For 10 crystals of space group P-3m1 that contain nitrogen, the lattice parameter a and formation energy given here were computed at the PBEsol level using Quantum ESPRESSO 7.5.

```
crystal	a (Å)	formation energy (eV/atom)
NbMo3N4	2.85	-0.78
NbMo2N3	2.85	-0.83
HfMo3N4	2.87	-0.84
ZrCr2N3	3.07	-0.96
Hf4Al2CN	3.21	-0.97
MgBe2N2	2.94	-1.16
Ti2NbVCr2N6	2.97	-1.22
Hf2CN4	3.51	-1.25
ZrTi2N3	3.06	-1.92
Sc5TiN6	3.12	-2.09
```

ZrCr2N3 and ZrTi2N3 have nearly the same lattice parameter a (3.07 Å and 3.06 Å) but clearly different formation energies (−0.96 eV/atom and −1.92 eV/atom). Crystals with a larger lattice parameter a tend to have a lower formation energy, although the trend is not without exceptions. The trend does not hold for Hf4Al2CN and ZrTi2N3. Although the lattice parameter a of Hf4Al2CN is larger (3.21 Å compared with 3.06 Å), its formation energy of −0.97 eV/atom is higher than the −1.92 eV/atom of ZrTi2N3. The 3 crystals that contain molybdenum have a mean lattice parameter a of 2.86 Å, compared with 3.13 Å for the others.